Listed are 9 crystals of three elements together with their formation energy, mean nearest-neighbour distance and density. The values were calculated in VASP with PBE. The mean atomic mass is included for reference. It is derived from the composition, not calculated.

```
crystal,mean atomic mass (u),formation energy (eV/atom),mean nearest-neighbour distance (Å),density (g/cm³)
Na2ZnO2 (Ibam),28.67,-1.36,2.13,3.45
NaSb3O9 (P6/mmm),40.94,-1.13,2.03,4.60
ZnGeS3 (R3c),46.84,-0.25,2.36,4.13
Ga2Ni6B (P-62m),55.82,-0.31,2.26,8.43
Zr3Hf2N5 (I4/mmm),70.07,-1.76,2.27,9.74
Co3NiSn4 (R3),88.79,0.03,2.61,9.24
Ir8Si7Ge (R3),112.94,-0.52,2.48,13.65
Hg5Se3S2 (I-4m2),130.40,-0.17,2.65,7.40
HfNiPb5 (P4/mmm),181.88,0.24,3.01,11.51
```

At the upper end of the density values stands Ir8Si7Ge, with 13.65 g/cm³. At the lower end stands Na2ZnO2, with 3.45 g/cm³. Taken as a whole, the data suggest that a higher mean atomic mass is usually accompanied by a higher density. Hg5Se3S2 and Zr3Hf2N5 illustrate that the relation is not strict: Hg5Se3S2 has the higher mean atomic mass of the two (130.40 u against 70.07 u), yet the lower density (7.40 g/cm³ against 9.74 g/cm³). Hg5Se3S2 has heavier atoms than Zr3Hf2N5 and is nevertheless less dense. The explanation lies in the space they occupy, with a volume per atom of 29.3 Å³ compared with 11.9 Å³.